### Formation energy, density and volume per atom of crystals that contain titanium

The 12 crystals that contain titanium in this table are compared by formation energy, density and volume per atom. The calculations used MACE-MPA-0 and were run in MACE.

| crystal | formation energy (eV/atom) | density (g/cm³) | volume per atom (Å³) |
|---|---|---|---|
| NaTi2PC (P4mm) | -0.413 | 2.8 | 19.34 |
| TiAlMo (half-Heusler) | 0.563 | 5.0 | 18.74 |
| TiPt4Si3 (Pm) | -0.681 | 12.0 | 15.81 |
| Ti5Ru3 (P4/mmm) | -0.596 | 7.5 | 14.97 |
| TiS (rock salt) | -1.209 | 4.6 | 14.55 |
| TiPtSi2 (P4/mmm) | -0.598 | 9.0 | 13.83 |
| ZrTiO4 (Pc) | -3.341 | 4.9 | 11.38 |
| HfTi3O8 (P2/m) | -3.292 | 5.6 | 11.18 |
| ZrTi2MoN4 (P4/mmm) | -1.359 | 6.6 | 10.63 |
| HfTi3O8 (I-42m) | -3.221 | 5.9 | 10.61 |
| TiSnO4 (R-3m) | -2.231 | 6.2 | 10.37 |
| TiMoN2 (P3m1) | -0.971 | 7.2 | 9.90 |

With some exceptions, the crystals with larger volumes per atom are also those with higher formation energies. The tendency does not hold for ZrTiO4 and TiMoN2. The volume per atom of ZrTiO4, 11.38 Å³, is larger than that of TiMoN2, 9.90 Å³, but its formation energy, -3.341 eV/atom, is lower than the -0.971 eV/atom of TiMoN2. Compare ZrTi2MoN4 and HfTi3O8 (I-42m). Their volumes per atom, 10.63 Å³ and 10.61 Å³, are close, while their formation energies, -1.359 eV/atom and -3.221 eV/atom, differ markedly. The formation energy ranges from -3.341 eV/atom for ZrTiO4 to 0.563 eV/atom for TiAlMo. The 4 crystals that contain oxygen have a mean formation energy of -3.021 eV/atom. For the others the mean is -0.658 eV/atom.